**Calculated change in volume per atom and distance to the site's neighbours for point defects in crystals that contain selenium**

Here I have collected change in volume per atom and distance to the site's neighbours for 11 point defects in crystals that contain selenium. All values were calculated with SevenNet-l3i5, using SevenNet.

| crystal | crystal structure | defect | change in volume (%) | mean distance to neighbours (Å) |
|---|---|---|---|---|
| Cd2Hg2Te3Se | R3m | In-doped, cell of 32 atoms | 0.1 | 2.87 |
| Sn2SeS | R-3m | 25% Cl | 0.6 | 3.09 |
| Cd2HgSe3 | I-4m2 | Cl-doped, cell of 30 atoms | 0.6 | 2.85 |
| RbLuSe2 | R-3m | K-doped, cell of 28 atoms | -0.7 | 3.40 |
| GaCuHg2Se4 | I-4 | Zn-doped, cell of 40 atoms | -0.1 | 2.48 |
| Zn6Te2SeS3 | P3m1 | As-doped, cell of 36 atoms | 0.4 | 2.42 |
| Al4Te2SeS | Pm | 12.5% Sn, +0.5% biaxial strain in the (100) plane | 1.5 | 2.65 |
| Sn2SeS3 | Ima2 | Sb-doped, cell of 24 atoms | 0.4 | 2.61 |
| MgZnSe2 | R-3m | Cu-doped, cell of 28 atoms | -0.8 | 2.65 |
| Ge3TeSeS | Cm | Sb-doped, cell of 24 atoms | 1.0 | 2.75 |
| HgCdSe2 | P-4m2 | 12.5% Al, +0.5% biaxial strain in the (001) plane | -1.2 | 2.46 |

The largest change in volume per atom in the table belongs to Al4Te2SeS with 12.5% Sn (1.5 %), the smallest to HgCdSe2 with 12.5% Al (-1.2 %). Change in volume per atom and distance to the site's neighbours do not appear to be connected in any clear way here. Among the 5 crystals that contain sulfur, the mean change in volume per atom is 0.8 %, compared with -0.3 % for the remaining ones.